**Debye temperature and birefringence for a set of crystals of space group P4/mmm that contain chlorine**

This table holds 7 crystals of space group P4/mmm that contain chlorine. For each one it gives the Debye temperature and birefringence, as calculated with PBEsol in Quantum ESPRESSO 7.5.

| crystal | elastic Debye temperature (K) | birefringence, extraordinary less ordinary index |
|---|---|---|
| CsRbCl2 | 151 | −0.001 |
| NaAgCl2 | 219 | 0.007 |
| K2ICl | 166 | −0.013 |
| Na2BrCl | 254 | −0.003 |
| BaNa4S2Cl2 | 191 | 0.126 |
| NaLiCl2 | 357 | 0.000 |
| K2BrCl | 200 | 0.005 |

In this table, the birefringence and the Debye temperature show no clear relation. The Debye temperature is highest for NaLiCl2 (357 K) and lowest for CsRbCl2 (151 K). Split the table in two. The 4 crystals that contain sodium have a mean Debye temperature of 255 K. The remaining ones average 172 K.